We calculated the minimum direct gaps of 10 crystals that contain aluminium with PBE, using GPAW. The results are shown in the table below. These calculations did not relax the structures themselves. The structures had already been relaxed with LDA. Unlike the other columns, the mean atomic mass needs no calculation of this kind. We can work it out from the formula alone.

| crystal | minimum direct gap (eV) | mean atomic mass (u) |
|---|---|---|
| AlGaO3 (C2/m) | 3.6 | 29 |
| GaAlN2 (P3m1) | 3.0 | 31 |
| TaAlO4 (I-4m2) | 2.6 | 45 |
| Al2S3 (R-3) | 2.4 | 30 |
| Al2GaInS6 (Cm) | 2.4 | 43 |
| AlAs (wurtzite) | 1.9 | 51 |
| Al4GaP5 (Imm2) | 1.6 | 33 |
| AlInAsP (Pm) | 1.1 | 62 |
| Al4Sb2AsP (Ama2) | 0.9 | 57 |
| Al2SbAs (P-4m2) | 0.9 | 63 |

In this table, a higher mean atomic mass mostly comes with a smaller minimum direct gap. We should read this as a tendency, since not every pair of crystals follows it. We can see an exception when we compare TaAlO4 with Al4GaP5. TaAlO4 has the higher mean atomic mass (45 u against 33 u), and yet its minimum direct gap of 2.6 eV is larger than the 1.6 eV of Al4GaP5. On average, the minimum direct gap is 1.2 eV for the 4 crystals that contain arsenic and 2.6 eV for all the others.